Crystals that contain niobium: mean nearest-neighbour distance and formation energy

Below are mean nearest-neighbour distance and formation energy of 18 crystals that contain niobium. We calculated them with VASP at the r2SCAN level.

```
crystal	structure	mean nearest-neighbour distance (Å)	formation energy (eV/atom)
NbRu	CsCl type	2.74	-0.211
ZrNbCu2	Amm2	2.58	0.034
TiTaNb2Co8	R3m	2.45	-0.055
NbV4Si3	I4/mcm	2.45	-0.538
HfTa2Nb2C5	R3m	2.24	-0.823
TaNb3N4	Pmm2	2.22	-1.376
TaNbW2C2N2	Pm	2.21	-0.761
Zr2HfTiNbN5	Imm2	2.20	-1.805
Nb3AlN4	Pm-3m	2.20	-0.875
HfNb2N3	P2/m	2.20	-1.449
BaSr2Nb3O9	P-3m1	2.19	-3.150
TiNb5N6	R32	2.19	-1.441
Nb3CN2	C2/m	2.19	-1.047
Ti4Ta2NbMoC8	Pm	2.19	-0.811
NbN	zinc blende	2.06	-0.910
NbPb2AsO6	Pmm2	1.99	-1.806
Ti3NbO8	C2/m	1.98	-3.231
Ti2NbVO8	Cm	1.87	-3.102
```

Where the mean nearest-neighbour distance is larger, the formation energy is usually higher too. An example against the trend: TaNb3N4 has a mean nearest-neighbour distance of 2.22 Å, Ti4Ta2NbMoC8 one of 2.19 Å. The formation energy of TaNb3N4 is -1.376 eV/atom, which is lower than -0.811 eV/atom for Ti4Ta2NbMoC8. Zr2HfTiNbN5 and NbN are another exception. Zr2HfTiNbN5 has the larger mean nearest-neighbour distance, with 2.20 Å against 2.06 Å. Yet its formation energy is lower, with -1.805 eV/atom against -0.910 eV/atom. The largest mean nearest-neighbour distance in the table belongs to NbRu, at 2.74 Å. The smallest belongs to Ti2NbVO8, at 1.87 Å. The mean nearest-neighbour distance of HfNb2N3 (2.20 Å) is close to that of BaSr2Nb3O9 (2.19 Å). The formation energy, however, is -1.449 eV/atom for HfNb2N3 and -3.150 eV/atom for BaSr2Nb3O9.